## Computed ionisation energy and minimum direct gap for films with (001) faces

For 13 films with (001) faces, I ran PBEsol calculations in GPAW 26.7.0 and collected the ionisation energy and minimum direct gap in the table below. These runs start from structures that had already been relaxed with PBE.

| crystal | crystal structure | film | ionisation energy (eV) | minimum direct gap (eV) |
|---|---|---|---|---|
| ScN(001) | rock salt | 4.5 Å | 3.4 | 0.4 |
| Na3HF2(001) | C2/m | 12.7 Å | 4.6 | 3.9 |
| Si(001) | C2/m | 11.1 Å, H-capped | 4.9 | 1.3 |
| MgS(001) | rock salt | 10.4 Å | 5.6 | 3.2 |
| TlCl(001) | rock salt | 6.5 Å | 5.7 | 3.3 |
| KI(001) | – | 11 Å, K at the surface | 5.7 | 3.9 |
| SnF2(001) | P4_12_12 | 8.5 Å | 6.0 | 4.3 |
| Ge3SeO5(001) | – | 11 Å, Se at the surface | 6.0 | 1.3 |
| CsI3(001) | Pnma | 5.2 Å | 6.0 | 2.0 |
| HfTiO4(001) | P2/c | 5.1 Å | 6.1 | 2.7 |
| TiO2(001) | I4_1/amd | 12.1 Å | 6.3 | 1.8 |
| TaNO(001) | P2_1/c | 10.3 Å | 7.0 | 1.8 |
| GeO2(001) | Pbcn | 7.3 Å | 7.4 | 2.0 |

The extremes of the ionisation energy are GeO2(001) at 7.4 eV and ScN(001) at 3.4 eV. There is no clear trend between the minimum direct gap and the ionisation energy here. The 5 crystals that contain oxygen have a mean ionisation energy of 6.6 eV, against 5.2 eV for the rest.